Table of product of resistivity and mean free path, volume per atom and basal-plane Drude plasma energy for crystals of space group R-3m

The following table contains calculated product of resistivity and mean free path, volume per atom and basal-plane Drude plasma energy for 14 crystals of space group R-3m. The calculations were done with PBEsol in the unnamed code.

| crystal | resistivity × mean free path (×10⁻¹⁶ Ω m²) | volume per atom (Å³) | basal-plane Drude plasma energy (eV) |
|---|---|---|---|
| InBP2 | 7.492 | 15.3 | 8.382 |
| AgPt | 8.745 | 15.6 | 7.656 |
| ReB2 | 9.648 | 8.8 | 6.399 |
| Sc | 10.729 | 23.6 | 3.119 |
| Hf2CO | 12.207 | 12.0 | 6.889 |
| Hf2Al3Ir | 14.409 | 16.4 | 3.722 |
| ZrMoSi2 | 14.427 | 17.0 | 4.364 |
| Ti2AlN | 15.611 | 13.0 | 3.506 |
| TaAlC2 | 16.047 | 10.3 | 5.093 |
| Hf2AlN | 16.174 | 15.5 | 4.326 |
| NaTiS2 | 16.264 | 17.5 | 4.136 |
| Zr2AlN | 17.231 | 16.1 | 3.932 |
| Y3N2 | 18.359 | 18.0 | 3.492 |
| Sc2GeSe | 32.383 | 20.1 | 3.068 |

There is a general tendency for the basal-plane Drude plasma energy to be lower when the volume per atom is larger. The tendency does not hold for ZrMoSi2 and Ti2AlN. The volume per atom of ZrMoSi2 is larger (17.0 Å³, against 13.0 Å³ for Ti2AlN). Its basal-plane Drude plasma energy is higher (4.364 eV, against 3.506 eV). A similar departure occurs for InBP2 relative to ReB2: the volume per atom is larger for InBP2 (15.3 Å³ versus 8.8 Å³), but the basal-plane Drude plasma energy is higher for InBP2 (8.382 eV versus 6.399 eV). The volume per atom of AgPt (15.6 Å³) is close to that of Hf2AlN (15.5 Å³), whereas the basal-plane Drude plasma energy is 7.656 eV for AgPt and 4.326 eV for Hf2AlN.